Calculated mean nearest-neighbour distance and minimum direct gap of crystals of three elements

Here you find 16 crystals of three elements with their mean nearest-neighbour distance and minimum direct gap, each calculated with SCAN in VASP.

```
crystal          structure  mean nearest-neighbour distance (Å)  minimum direct gap (eV)
Si3SnO8               Cmmm                                1.802                     4.28
MgGeN2                P3m1                                1.873                     0.47
HfSiC2                P3m1                                1.943                     1.62
LiNbO3                R-3c                                1.965                     2.85
LuGaO3                 R3m                                2.064                     1.90
Ag2PbO2               C2/c                                2.117                     1.70
BaZrO3    cubic perovskite                                2.278                     3.92
AgGaS2               I-42d                                2.350                     1.45
Au3AsSe3               R3c                                2.417                     1.49
ScAuTe2               R-3m                                2.625                     1.01
InAgS2                R-3m                                2.677                     0.38
Rb2ZrCl6             Fm-3m                                2.716                     4.02
K3ScCl6              Fm-3m                                2.780                     4.64
Ca2AsI                P3m1                                2.969                     2.51
Pb2SbI                P3m1                                3.143                     0.54
CsSnI3    cubic perovskite                                3.369                     0.43
```

This set of crystals shows no clear link between mean nearest-neighbour distance and minimum direct gap. The mean nearest-neighbour distance is 2.677 Å for InAgS2 and 2.716 Å for Rb2ZrCl6, almost equal. The minimum direct gap, however, is 0.38 eV for InAgS2 and 4.02 eV for Rb2ZrCl6.